# Calculated distance to the site's neighbours and change in volume per atom of point defects in crystals that contain gallium

For 14 point defects in crystals that contain gallium, the table gives distance to the site's neighbours and change in volume per atom. The values come from PBE calculations that I run in Quantum ESPRESSO 7.5.

| crystal | crystal structure | defect | mean distance to neighbours (Å) | change in volume (%) |
|---|---|---|---|---|
| Al2Ga3Sb5 | I-4m2 | 20% Bi | 2.7540 | 2.2 |
| AlGaInP3 | P3m1 | Si-doped, cell of 24 atoms | 2.5057 | 0.4 |
| AlGa4In2Sb7 | R3m | 14.3% Se | 2.6899 | -0.9 |
| LaGaO3 | R-3c | 4.17% F | 2.2058 | 2.6 |
| AlGaIn2Sb4 | P-42m | 25% Mg | 2.7848 | -1.1 |
| Ga5AsP4 | Imm2 | 20% Si | 2.2930 | -1.9 |
| Ga2In3Te3Se2 | C2/m | 25% Br | 3.1867 | 3.1 |
| AlGaIn2O6 | P-6m2 | Sn-doped, cell of 30 atoms | 2.1383 | 1.4 |
| AlGa5Sb3P3 | P3m1 | 5% Ge | 2.5936 | 0.4 |
| InGaZnO4 | R3m | 25% Si | 1.7773 | -0.4 |
| Ga5Sb4P | R3m | 20% Ge | 2.7352 | 2.6 |
| Li2GaPTe | P4/mmm | 25% Si | 2.4160 | -0.9 |
| Al2Ga3As3P2 | Imm2 | 16.7% Fe | 2.3704 | -0.8 |
| GaIn4Sb3As2 | R3m | Hg-doped, cell of 30 atoms | 2.7456 | -0.5 |

The distance to the site's neighbours tells you little about the change in volume per atom here. The two show no clear link in this table. Ga5Sb4P with 20% Ge and Hg-doped GaIn4Sb3As2 have nearly the same distance to the site's neighbours, 2.7352 Å and 2.7456 Å, but their change in volume per atom differs clearly: 2.6 % against -0.5 %.